## Table of band gap and volume per atom for crystals of space group P4/mmm that contain fluorine

Below are the band gap and volume per atom of 10 crystals of space group P4/mmm that contain fluorine. None of these numbers are measured. They come from PBEsol calculations done in VASP 6.6.1.

```
crystal    band gap (eV)  volume per atom (Å³)
LiNb4O5F             0.0                 12.65
NaNb4O5F             0.0                 12.75
Cu2ClF               0.0                 13.43
KFeF3                0.0                 13.61
AlAg2F5              1.6                 13.76
Rb2SrZnF6            4.4                 17.65
VTeF2                0.0                 19.13
Cs2HF                2.3                 27.86
BiCl2F               1.3                 32.45
Cs2ClF               4.7                 35.17
```

If you compare band gaps and volumes per atom, the crystals with the larger band gaps mostly also have the larger volumes per atom. The trend does not hold everywhere. Rb2SrZnF6 has a larger band gap than BiCl2F (4.4 eV vs. 1.3 eV), and still its volume per atom (17.65 Å³) is smaller than that of BiCl2F (32.45 Å³).